**Results for films with (001) faces: mean nearest-neighbour distance and surface energy**

The mean nearest-neighbour distance and surface energy of 9 films with (001) faces were computed at the MACE-MPA-0 level with MACE. The table below collects the results.

```
crystal,crystal structure,film,mean nearest-neighbour distance (Å),surface energy (J/m²)
YNi(001),Pnma,13.5 Å,2.6691,1.21
BeO(001),P4_2/mnm,13.4 Å,1.5961,1.93
TaNO(001),C2/m,6.4 Å,1.9328,1.01
Ti2Cu(001),I4/mmm,5.3 Å,2.6902,2.19
Au(001),I4/mmm,5.7 Å,2.7892,1.04
WMo2Si6(001),Immm,4.8 Å,2.5154,2.43
W(001),bcc,4.8 Å,2.6673,4.15
ZrTi2N3(001),Immm,4.6 Å,2.1432,2.83
W3Si4Ge2(001),C2/m,13.5 Å,2.5604,2.53
```

The highest surface energy was found for W(001), at 4.15 J/m². The lowest surface energy belonged to TaNO(001), at 1.01 J/m². The mean nearest-neighbour distance showed no clear dependence on surface energy across the table.